For this exercise we took 8 crystals that contain carbon and calculated their densities with r2SCAN, using the unnamed plane-wave code. The results are in the table. The column with the mean atomic mass was taken from the formulas, not from the calculations.

| crystal | structure | mean atomic mass (u) | density (g/cm³) |
|---|---|---|---|
| Hf3WC4 | P4/mmm | 95.92 | 13.442 |
| GeSn2C2 | Imm2 | 66.81 | 5.750 |
| TaNb5CN5 | P3m1 | 60.63 | 9.279 |
| AlMo3C2 | P6_3/mmc | 56.48 | 7.552 |
| Nb4CN3 | Fmm2 | 53.21 | 8.031 |
| GeC | Iba2 | 42.32 | 6.080 |
| Si6SnC | P-42m | 37.40 | 3.322 |
| Ti5Al2C3 | R-3m | 32.93 | 4.160 |

- When we sorted the crystals by density, the mean atomic mass mostly rose along with it: where the density was higher, the mean atomic mass was usually higher too.
- The trend breaks for Nb4CN3 and GeSn2C2. Although the density of Nb4CN3 is higher (8.031 g/cm³, compared with 5.750 g/cm³ for GeSn2C2), the mean atomic mass of Nb4CN3 is lower (53.21 u, compared with 66.81 u).
- Density is the mean atomic mass divided by the volume per atom. For GeSn2C2, the volume per atom was 19.3 Å³, and for Nb4CN3 it was 11.0 Å³. That was enough to make GeSn2C2 the less dense of the two, even though its atoms were heavier.
- The density was highest for Hf3WC4 at 13.442 g/cm³ and lowest for Si6SnC at 3.322 g/cm³.